**Films that contain magnesium: electron affinity, ionisation energy and minimum direct gap**

I ran 8 films that contain magnesium through GPAW at the PBE+D3 level. The table gives their electron affinity, ionisation energy and minimum direct gap. All crystal structures come from an earlier relaxation with PBEsol.

| crystal | crystal structure | film | electron affinity (eV) | ionisation energy (eV) | minimum direct gap (eV) |
|---|---|---|---|---|---|
| MgO(110) | rock salt | 17.9 Å | 2.424 | 4.6 | 2.204 |
| MgTe(10-10) | P6_3mc | 3.9 Å | 2.927 | 5.8 | 2.899 |
| Mg3H2Cl4(100) | I4/mmm | 7.3 Å | 3.135 | 7.6 | 4.473 |
| Mg2AsCl(11-20) | R3m | 10.9 Å | 3.796 | 4.5 | 0.749 |
| Mg2ZnCdO4(11-20) | P3m1 | 5.0 Å | 3.824 | 5.6 | 1.819 |
| MgCdSe2(110) | I-42d | 8.5 Å | 3.942 | 6.0 | 2.092 |
| MgGeN2(11-20) | P3m1 | 8.0 Å | 4.014 | 4.9 | 0.871 |
| MgSiAs2(110) | I-42d | 12.6 Å | 4.265 | 5.2 | 0.987 |

There is a rough trend. A larger minimum direct gap mostly comes with a higher ionisation energy. Compare MgO(110) with Mg2ZnCdO4(11-20). MgO(110) has a larger minimum direct gap (2.204 eV against 1.819 eV). Its ionisation energy, though, is lower: 4.6 eV against 5.6 eV. For minimum direct gap, Mg3H2Cl4(100) is at the top with 4.473 eV. Mg2AsCl(11-20) is at the bottom with 0.749 eV.